**Computed substitution energy and density of states near the Fermi level for point defects in crystals that contain tin**

The following table gives calculated substitution energy and density of states near the Fermi level for 17 point defects in crystals that contain tin. The calculations used PBEsol and were carried out in VASP 6.6.1.

```
crystal,crystal structure,defect,substitution energy (eV),DOS within 0.4 eV of the Fermi level (states/eV per atom)
NaSn5,P-42_1m,"W-doped, cell of 24 atoms",4.339,0.409
Zr2Hf3Sn,Pmm2,"Na-doped, cell of 24 atoms",2.050,0.949
La3Ag4Sn4,Immm,"Ba-doped, cell of 33 atoms",0.821,0.329
Nb3Sn,Pm-3n,"Cr-doped, cell of 32 atoms",0.751,1.133
Si2GeSn,P-6m2,"Pb-doped, cell of 32 atoms",0.719,0.133
PtSn2,fluorite,"Pb-doped, cell of 24 atoms",0.517,0.366
Ge3Sn,R3m,"Sb-doped, +0.5% biaxial strain in the (0001) plane, cell of 28 atoms",0.516,0.146
Au6GeSn,Pmm2,"Pb-doped, cell of 32 atoms",0.502,0.288
GeSn,P3m1,"P-doped, cell of 24 atoms",0.434,0.208
SnP,rock salt,"Ge-doped, cell of 32 atoms",0.416,0.335
CdAuSn2,P-3m1,"In-doped, cell of 36 atoms",0.020,0.359
Si3Ge4Sn,R3m,"Al-doped, cell of 32 atoms",-0.275,0.082
MgSnAs2,R3m,"Te-doped, cell of 28 atoms",-0.458,0.139
Ag2HgSnTe2Se2,Fmm2,"Cd-doped, cell of 32 atoms",-0.545,0.164
Cu5AgSn2,Amm2,"Li-doped, cell of 32 atoms",-0.693,0.259
Cd2SnSeS2,I4mm,"Al-doped, cell of 30 atoms",-1.183,0.089
GeSn2C,Pmn2_1,"B-doped, cell of 32 atoms",-1.228,0.087
```

The table shows a positive tendency between substitution energy and density of states near the Fermi level. A higher substitution energy mostly comes with a higher density of states near the Fermi level. When Pb-doped Si2GeSn and In-doped CdAuSn2 are compared, the tendency is reversed: Pb-doped Si2GeSn has the higher substitution energy, 0.719 eV against 0.020 eV, yet its density of states near the Fermi level is lower, 0.133 states/eV per atom against 0.359 states/eV per atom. Ba-doped La3Ag4Sn4 and Pb-doped PtSn2 are a further exception. The substitution energy is higher for Ba-doped La3Ag4Sn4 (0.821 eV) than for Pb-doped PtSn2 (0.517 eV), but the density of states near the Fermi level does not follow, since 0.329 states/eV per atom for Ba-doped La3Ag4Sn4 is lower than 0.366 states/eV per atom for Pb-doped PtSn2. The substitution energy spans a range from −1.228 eV for B-doped GeSn2C up to 4.339 eV for W-doped NaSn5.

All defects here are neutral. Their energies refer to atoms exchanged with the pure elements.